The formation energy and density of states near the Fermi level of 12 crystals that contain phosphorus were calculated with WC. The program was SIESTA 5.4.2. The results are in the table. The mean atomic mass is not a calculated result. It follows from the formula.

| crystal | formation energy (eV/atom) | mean atomic mass (u) | DOS within 0.2 eV of the Fermi level (states/eV per atom) |
|---|---|---|---|
| Li2MnCoP2 (P-4m2) | -0.685 | 31.62 | 0.55 |
| Li2HfCoP2 (P-4m2) | -0.722 | 52.21 | 0.39 |
| Ca2LaPC (P4mm) | -0.500 | 52.41 | 0.13 |
| MoP (P6_3/mmc) | -0.714 | 63.46 | 0.44 |
| MoP (WC type) | -0.734 | 63.46 | 0.39 |
| K2Ta2P3Cl3 (Amm2) | -0.707 | 63.94 | 0.36 |
| Ca2LaGeP (P4mm) | -0.484 | 64.53 | 0.33 |
| InP (I4/mcm) | 0.207 | 72.90 | 0.56 |
| InSb2P3 (P-6m2) | 0.226 | 75.21 | 0.34 |
| InSbAsP (Pmm2) | 0.000 | 85.62 | 0.30 |
| TlSb2P3 (P-6m2) | 0.322 | 90.14 | 0.55 |
| In2SbP (P3m1) | -0.065 | 95.59 | 0.06 |

As a rule, the mean atomic mass is higher in the crystals whose formation energy is higher. The rule is not strict. The trend has exceptions. One is Li2MnCoP2. Its formation energy is -0.685 eV/atom, above the -0.734 eV/atom of MoP (WC type). But its mean atomic mass, 31.62 u, is lower than the 63.46 u of MoP (WC type). The formation energy ranges from -0.734 eV/atom for MoP (WC type) to 0.322 eV/atom for TlSb2P3.